Listed here are the electron mean free path at 300 K and elastic constant C11 of 7 crystals of space group Pm-3m. All values were obtained from PBEsol calculations run in the unnamed plane-wave code.

```
crystal   electron mean free path at 300 K (nm)  C11 (GPa)
La3InO                                     8.21        134
Y3InO                                      7.19        161
La3MgO                                     6.13        110
Hf4O                                       5.88        239
Sc3InO                                     5.86        196
HfTi3CN3                                   5.55        638
HfNb3CN3                                   1.82        666
```

Elastic constant C11 and electron mean free path at 300 K run roughly against each other: the crystals with a higher elastic constant C11 mostly have a shorter electron mean free path at 300 K. Exceptions exist, such as La3InO compared with La3MgO. The elastic constant C11 of La3InO (134 GPa) is higher than that of La3MgO (110 GPa), but its electron mean free path at 300 K (8.21 nm) is longer than 6.13 nm. Of all entries, La3InO has the longest electron mean free path at 300 K, at 8.21 nm, while HfNb3CN3 has the shortest electron mean free path at 300 K, at 1.82 nm. Of the crystals listed, 3 contain hafnium. Their mean electron mean free path at 300 K is 4.42 nm, against 6.85 nm for the remainder. A steady increase in electron mean free path at 300 K is seen when one element is replaced by the next one down its group: Sc3InO 5.86 nm, Y3InO 7.19 nm, La3InO 8.21 nm.